Using SevenNet-0 as implemented in SevenNet, the volume per atom and density were calculated for 15 crystals of space group P4_2/mmc. The results are shown below. The mean atomic mass is taken from the formula, not computed in the calculations.

| crystal | volume per atom (Å³) | density (g/cm³) | mean atomic mass (u) |
|---|---|---|---|
| CuO | 11.1 | 5.95 | 39.77 |
| ZrNF | 11.8 | 5.81 | 41.41 |
| ZnO | 12.3 | 5.51 | 40.69 |
| KEuHfNbO6 | 13.8 | 6.72 | 55.84 |
| MnInNi2 | 14.1 | 8.48 | 71.79 |
| KSrHfBiO6 | 14.8 | 6.87 | 61.02 |
| BaNaHfBiO6 | 14.8 | 7.22 | 64.38 |
| ZrCoAs | 17.3 | 7.20 | 75.03 |
| CuS | 18.2 | 4.37 | 47.80 |
| ZrPtSi | 19.6 | 8.90 | 104.80 |
| CuSe | 21.7 | 5.45 | 71.26 |
| HoPtBi | 25.9 | 12.16 | 189.66 |
| GdPtBi | 26.7 | 11.64 | 187.10 |
| SbS2F | 28.7 | 2.96 | 51.22 |
| NaPbAs | 31.9 | 5.29 | 101.70 |

- As a rule, the mean atomic mass and the volume per atom rise together here, although the rule need not hold for every pair.
- A case that runs against it is ZrCoAs, whose mean atomic mass of 75.03 u exceeds the 51.22 u of SbS2F, while its volume per atom of 17.3 Å³ is smaller than the value for SbS2F, 28.7 Å³.
- Of the crystals in the table, NaPbAs has the largest volume per atom, 31.9 Å³, and CuO the smallest, 11.1 Å³.
- The 5 crystals that contain oxygen have a mean volume per atom of 13.4 Å³. The others have a mean of 21.6 Å³.
- When one element is replaced by the one below it in the periodic table, the volume per atom goes up each time (CuO 11.1 Å³, CuS 18.2 Å³, CuSe 21.7 Å³).

Keep in mind that these calculations cannot show whether every crystal listed can actually be made, and some are known only on paper.